Table of work function, band gap, mean nearest-neighbour distance and surface energy for films with (110) faces that contain lead

The following table contains calculated values: the work function, band gap, mean nearest-neighbour distance and surface energy of 9 films with (110) faces that contain lead, obtained with PBEsol in Quantum ESPRESSO 7.5.

| crystal | crystal structure | film | work function (eV) | band gap (eV) | mean nearest-neighbour distance (Å) | surface energy (J/m²) |
|---|---|---|---|---|---|---|
| Sc2ZnPb(110) | P4/mmm | 9.8 Å | 3.985 | 0.0 | 2.9059 | 1.0 |
| PdPb4(110) | Ccce | 5.9 Å | 3.999 | 0.0 | 2.9049 | 0.4 |
| YAuPb(110) | half-Heusler | 7.1 Å | 4.094 | 0.0 | 2.8965 | 1.2 |
| PbS(110) | rock salt | 6.3 Å | 4.314 | 0.0 | 2.8731 | 0.7 |
| YPbPS(110) | P4/mmm | 8.6 Å | 3.258 | 0.0 | 2.7968 | 0.6 |
| Li2AgPb(110) | F-43m | 9.4 Å | 4.033 | 0.0 | 2.7608 | 0.7 |
| Fe2RuPb(110) | Heusler | 6.5 Å | 4.394 | 0.0 | 2.6042 | 1.1 |
| NbCoPb(110) | half-Heusler | 6.3 Å | 4.344 | 0.0 | 2.5059 | 2.1 |
| PbO2(110) | rutile | 14.1 Å | 7.458 | 0.0 | 2.1403 | 0.7 |

On the whole, the crystals with the larger mean nearest-neighbour distance are those with the smaller work function. An exception is PdPb4(110). Its mean nearest-neighbour distance of 2.9049 Å exceeds the 2.7968 Å of YPbPS(110), but its work function, 3.999 eV, is larger than that of YPbPS(110), 3.258 eV. Of the crystals listed, Sc2ZnPb(110) has the largest mean nearest-neighbour distance, 2.9059 Å, and PbO2(110) the smallest, 2.1403 Å.